### Debye temperature and longitudinal speed of sound of crystals of space group Cm that contain molybdenum, calculated values

Calculated values of the Debye temperature and longitudinal speed of sound are reported here for 13 crystals of space group Cm that contain molybdenum. All calculations used PET-MAD-S 1.6 as implemented in UPET 0.3.1. The calculations say nothing about whether each of these crystals can be produced. A number of them exist on paper only.

| crystal | elastic Debye temperature (K) | longitudinal speed of sound (km/s) |
|---|---|---|
| HfMoAs4 | 344.0 | 4.75 |
| TaNbMo3 | 346.4 | 4.94 |
| NbMoAs4 | 409.1 | 5.45 |
| W4MoN5 | 453.9 | 5.83 |
| W2MoN3 | 462.5 | 5.93 |
| Ta4WMoC2N4 | 493.9 | 6.06 |
| WMoSiGe3 | 514.0 | 6.08 |
| W2MoSi3Ge3 | 528.9 | 6.24 |
| WMoP3N | 532.8 | 6.33 |
| Zr2W3MoN6 | 548.8 | 6.48 |
| HfMo2N3 | 565.6 | 6.65 |
| W2MoSi5Ge | 582.3 | 6.70 |
| NbMoSi3C5 | 608.7 | 7.93 |

Among the crystals listed, NbMoSi3C5 has the highest Debye temperature (608.7 K) and HfMoAs4 the lowest (344.0 K). Ordering the entries by longitudinal speed of sound reproduces their order by Debye temperature exactly. Of the crystals listed, 4 contain silicon. Their mean Debye temperature is 558.5 K, while that of the others is 461.9 K.